Band gaps across crystals that contain selenium

Here are 13 crystals that contain selenium. Their band gaps were calculated with LDA (VWN) in FLEUR. Geometries come from an earlier relaxation with r2SCAN+D3(BJ). The mean atomic mass is not a computed result, it follows from the formula.

| crystal | band gap (eV) | mean atomic mass (u) |
|---|---|---|
| WSe2 (P6_3/mmc) | 0.94 | 113.93 |
| WSeS (Cm) | 0.96 | 98.29 |
| CdSe (P3_221) | 0.28 | 95.69 |
| In2Se3 (P-3m1) | 0.00 | 93.31 |
| SnSe2 (CdI2 type) | 0.48 | 92.22 |
| Re2SeS3 (P-3m1) | 0.00 | 91.26 |
| TaWSeS3 (P3m1) | 0.00 | 89.99 |
| ZnSe (wurtzite) | 1.14 | 72.18 |
| ZnSe (zinc blende) | 1.11 | 72.18 |
| MgSe2 (P6_3/mmc) | 0.00 | 60.75 |
| MgSe2 (CdI2 type) | 0.00 | 60.75 |
| MgSe2 (Pa-3) | 1.59 | 60.75 |
| Nb2Sn2SeS7 (P3m1) | 0.00 | 60.55 |

The band gap says little about the mean atomic mass here.

With LDA (VWN), calculated band gaps tend to come out below the measured values.